Listed here are the density of states near the Fermi level and maximum atomic spin moment of 10 point defects in crystals that contain sulfur, each value calculated with PBEsol in VASP 6.6.1.

\begin{tabular}{lrrrr}
\hline
crystal & crystal structure & defect & DOS within 0.4 eV of the Fermi level (states/eV per atom) & max. spin moment of an atom (μB) \\
\hline
In2FeS4 & spinel & Cl-doped, cell of 28 atoms & 0.40 & 3.11 \\
Al4FeHgS8 & F-43m & S vacancy (next to 3 Al and 1 Hg), cell of 27 atoms & 0.21 & 3.26 \\
Co2NiS4 & spinel & Cr-doped, cell of 28 atoms & 0.53 & 2.02 \\
MnCdSeS & R3m & S vacancy, cell of 31 atoms & 0.27 & 4.21 \\
K2TiCuS4 & P-6m2 & F-doped, cell of 32 atoms & 0.40 & 0.00 \\
ScVSi2S2 & P4mm & As-doped, cell of 24 atoms & 0.44 & 0.09 \\
Nb4MnC2S4 & P2/m & 12.5\% Br & 0.40 & 3.67 \\
MnCu2SnS4 & I-42m & Cd-doped, cell of 32 atoms & 0.19 & 3.96 \\
VS2 & – & Hf-doped, sheet, cell of 36 atoms & 0.55 & 0.50 \\
NiCuS2 & P3m1 & Mn-doped, cell of 36 atoms & 0.48 & 3.01 \\
\hline
\end{tabular}

I find that a larger maximum atomic spin moment usually goes with a lower density of states near the Fermi level here. The tendency does not hold for Cr-doped Co2NiS4 and F-doped K2TiCuS4. The maximum atomic spin moment of Cr-doped Co2NiS4 is larger (2.02 μB against 0.00 μB), but its density of states near the Fermi level (0.53 states/eV per atom) is higher than that of F-doped K2TiCuS4 (0.40 states/eV per atom).